### Computed estimated Vickers hardness, elastic constant C11 and mean nearest-neighbour distance of crystals of two elements

We calculate the estimated Vickers hardness, elastic constant C11 and mean nearest-neighbour distance of 7 crystals of two elements with HSE06, using VASP, and collect the results in the table below.

| crystal | estimated Vickers hardness (GPa) | C11 (GPa) | mean nearest-neighbour distance (Å) |
|---|---|---|---|
| SiC (P6_3mc) | 30.58 | 531.3 | 1.880 |
| AlN (wurtzite) | 19.95 | 411.0 | 1.886 |
| GaN (wurtzite) | 17.67 | 366.9 | 1.946 |
| SiGe (P6_3mc) | 9.73 | 179.5 | 2.398 |
| GaP (wurtzite) | 8.62 | 172.7 | 2.360 |
| SiSn (P6_3mc) | 6.65 | 129.7 | 2.596 |
| InP (wurtzite) | 5.38 | 117.6 | 2.552 |

The largest value of the elastic constant C11 belongs to SiC (531.3 GPa) and the smallest to InP (117.6 GPa). Without a single exception, the crystals stand in the same order by estimated Vickers hardness as by elastic constant C11.